Crystals of space group P2_1/c: mean nearest-neighbour distance and effective hole mass

Below are 11 crystals of space group P2_1/c. For each, mean nearest-neighbour distance and effective hole mass were computed with r2SCAN+D3(BJ) in VASP 6.6.1.

| crystal | mean nearest-neighbour distance (Å) | hole mass (mₑ) |
|---|---|---|
| AsS | 2.24 | 1.2 |
| Hg2MoO4 | 1.89 | 0.9 |
| H3CCl | 1.23 | 2.7 |
| SiS2 | 2.13 | 1.5 |
| ZnSnN2 | 2.02 | 0.2 |
| GeSeS | 2.27 | 0.5 |
| P2Se3 | 2.28 | 1.1 |
| SiBr4 | 2.19 | 2.5 |
| As2S3 | 2.27 | 1.1 |
| BiBr3 | 2.87 | 2.8 |
| C5Br4 | 1.61 | 1.8 |

BiBr3 has the largest effective hole mass in the table, 2.8 mₑ. ZnSnN2 has the smallest effective hole mass, 0.2 mₑ. The mean nearest-neighbour distance does not follow the effective hole mass in any clear way. The crystals that contain bromine, 3 of them, have a mean effective hole mass of 2.4 mₑ. For those that do not, it is 1.2 mₑ.